### Mean nearest-neighbour distance, formation energy and density of states near the Fermi level of crystals that contain zirconium

For 13 crystals that contain zirconium, the mean nearest-neighbour distance, formation energy and density of states near the Fermi level given below were obtained from r2SCAN+rVV10 calculations performed with the unnamed code.

| crystal | structure | mean nearest-neighbour distance (Å) | formation energy (eV/atom) | DOS within 0.2 eV of the Fermi level (states/eV per atom) |
|---|---|---|---|---|
| ZrWC2 | P-6m2 | 2.217 | −0.5021 | 0.15 |
| ZrMoTe4 | P-6m2 | 2.819 | −0.5650 | 0.21 |
| Sr2ZrNbO6 | P4/mmm | 2.196 | −3.3571 | 0.23 |
| ZrNiGe | P6_3mc | 2.494 | −0.8474 | 0.25 |
| ZrHf2CN2 | Imm2 | 2.264 | −1.7662 | 0.25 |
| ZrSnTe4 | P-3m1 | 2.925 | −0.5994 | 0.26 |
| Zr2TiTe6 | C2/m | 2.837 | −0.9737 | 0.29 |
| ZrHf3N4 | Pmmm | 2.250 | −1.9864 | 0.30 |
| ZrWSe4 | P3m1 | 2.615 | −0.8653 | 0.30 |
| ZrSiGe | F222 | 2.689 | −0.5562 | 0.31 |
| ZrMo2CN2 | Imm2 | 2.140 | −0.7202 | 0.39 |
| ZrWTe2S2 | P-6m2 | 2.688 | −0.7209 | 0.56 |
| ZrWGe2 | P-6m2 | 2.565 | 0.0058 | 0.84 |

Within this set, the density of states near the Fermi level does not vary in any consistent way with the formation energy. Separating the 4 crystals that contain tungsten from the others gives mean values of the density of states near the Fermi level of 0.46 states/eV per atom and 0.28 states/eV per atom, respectively.